# Computed volume per atom and Fermi velocity for crystals of space group P4/mmm that contain bismuth

We ran PBEsol in CP2K on 6 crystals of space group P4/mmm that contain bismuth. What came out is the volume per atom and Fermi velocity you see in the table.

\begin{tabular}{lrr}
\hline
crystal & volume per atom (Å³) & mean Fermi velocity (×10⁵ m/s) \\
\hline
BiSb & 32.800 & 14.028 \\
AuBi & 23.524 & 11.766 \\
InBiN2 & 15.219 & 7.012 \\
GaBiN2 & 14.023 & 7.624 \\
LiBi & 23.907 & 13.435 \\
NaBi & 28.679 & 10.775 \\
\hline
\end{tabular}

Now compare the volume per atom with the Fermi velocity. A larger volume per atom mostly comes with a higher Fermi velocity. But look at InBiN2 and GaBiN2. InBiN2 has the larger volume per atom, 15.219 Å³ against 14.023 Å³. Yet its Fermi velocity is lower: 7.012 ×10⁵ m/s against 7.624 ×10⁵ m/s. For the volume per atom, the two ends are BiSb at 32.800 Å³ and GaBiN2 at 14.023 Å³.